Calculated distance to the site's neighbours, change in volume per atom and maximum gap near the Fermi level across point defects in crystals that contain magnesium

We run Quantum ESPRESSO 7.5 with PBEsol on 19 point defects in crystals that contain magnesium and report their calculated distance to the site's neighbours, change in volume per atom and maximum gap near the Fermi level in the table.

```
crystal      crystal structure                                                                defect  mean distance to neighbours (Å)  change in volume (%)  max. gap near the Fermi level (eV)
MgCdSn2O6                   R3                                                                25% Al                            1.957                 -4.10                                1.96
MgZnTe2                   P3m1                                                              16.7% As                            2.594                 -3.47                                1.03
MgV2O6                    C2/m                                                               16.7% N                            1.741                  4.43                                1.05
MgMoO4                    P2/c                                             V-doped, cell of 24 atoms                            1.785                 -1.17                                2.37
MgZnCd2Se4                Amm2                                            Na-doped, cell of 32 atoms                            2.714                  1.05                                0.90
MgZn4O5                  I-4m2                                                              12.5% Al                            1.803                  0.05                                0.80
MgZn3O4                   P3m1                                                                 25% N                            1.959                 -0.72                                0.74
MgCd4Se4S                 Imm2                                                              12.5% As                            2.597                 -0.24                                0.57
Mg2SeS                    R-3m                                            Br-doped, cell of 32 atoms                            2.812                  2.41                                1.81
MgZnO2                    P3m1                                                              11.1% Al                            1.805                  0.05                                1.80
MgZnGeO4                  Imma                                             F-doped, cell of 28 atoms                            2.188                  2.28                                1.16
MgGaInO4                   R3m                                                                 25% N                            2.203                  2.95                                0.62
Mg2AsCl                   P3m1  Te-doped, −1.2% biaxial strain in the (0001) plane, cell of 36 atoms                            2.673                  2.07                                1.13
MgAlInO4                   R3m                                            Zn-doped, cell of 28 atoms                            1.992                  1.32                                2.25
MgGeO3                      Cm                                                              16.7% Cu                            2.130                 -0.45                                0.34
MgZn2CdO4                   Pm                                            Ga-doped, cell of 32 atoms                            1.891                  0.57                                0.76
MgO                  rock salt                                            Na-doped, cell of 32 atoms                            2.222                  1.61                                4.65
Cs2Mg2I3Br3                 Pm                                                              16.7% Te                            2.872                 -1.41                                2.54
Mg2Zn3O5                 I-4m2                                                                 10% F                            2.131                  2.89                                0.92
```

- Of all entries, Cs2Mg2I3Br3 with 16.7% Te has the largest distance to the site's neighbours, at 2.872 Å, and MgV2O6 with 16.7% N has the smallest, at 1.741 Å.
- The distance to the site's neighbours does not follow the change in volume per atom in any clear way here.
- The 13 crystals that contain oxygen have a mean distance to the site's neighbours of 1.985 Å, the others one of 2.710 Å.